Using PySCF with PBEsol0, we computed the band gaps of 11 crystals that contain chlorine. The table summarizes the results. Structural relaxation was done separately, with PBE+D3(BJ). Mean atomic mass is set by the formula alone and is not a calculated quantity.

| crystal | structure | band gap (eV) | mean atomic mass (u) |
|---|---|---|---|
| Ag2ICl | P4mm | 2.7 | 95 |
| AuBiCl4 | C2/m | 2.4 | 91 |
| Cd2AsCl | P3m1 | 0.6 | 84 |
| CdHgCl4 | C2/m | 3.9 | 76 |
| Cu2ICl | P4mm | 2.5 | 72 |
| CuBiCl4 | C2/m | 2.2 | 69 |
| Zr2BrN2Cl | Pmm2 | 3.5 | 54 |
| TiAsCl | P3m1 | 1.8 | 53 |
| Zn2NCl | P3m1 | 1.6 | 45 |
| Li2ICl | P4mm | 6.4 | 44 |
| Ti2BrN2Cl | Pmm2 | 2.3 | 40 |

In this set, the band gap is largest for Li2ICl (6.4 eV) and smallest for Cd2AsCl (0.6 eV). For these crystals, knowing the band gap says little about the mean atomic mass.